# Crystals of space group C222 that contain oxygen: lattice parameter b, maximum zone-centre phonon frequency without LO shift and lattice parameter a

Values of lattice parameter b, maximum zone-centre phonon frequency without LO shift and lattice parameter a are given for 7 crystals of space group C222 that contain oxygen. All were obtained from PBEsol calculations performed with Quantum ESPRESSO 7.5.

| crystal | b (Å) | max. phonon at Γ, no LO shift (cm⁻¹) | a (Å) |
|---|---|---|---|
| TiSi2O6 | 9.411 | 1146.91 | 5.14 |
| HfSi2O6 | 9.808 | 1145.53 | 5.17 |
| HfTi3O8 | 9.844 | 831.75 | 5.40 |
| ZrTi3O8 | 9.880 | 821.81 | 5.40 |
| Zr2HfTiO8 | 10.385 | 810.22 | 5.55 |
| Ti2GeO6 | 9.675 | 995.72 | 5.65 |
| Zr3HfO8 | 10.613 | 787.94 | 5.65 |

The maximum zone-centre phonon frequency without LO shift is highest for TiSi2O6, at 1146.91 cm⁻¹, and lowest for Zr3HfO8, at 787.94 cm⁻¹. Crystals with a larger lattice parameter b generally have a lower maximum zone-centre phonon frequency without LO shift. Although HfSi2O6 has a larger lattice parameter b than Ti2GeO6 (9.808 Å and 9.675 Å), its maximum zone-centre phonon frequency without LO shift of 1145.53 cm⁻¹ is higher than the 995.72 cm⁻¹ of Ti2GeO6.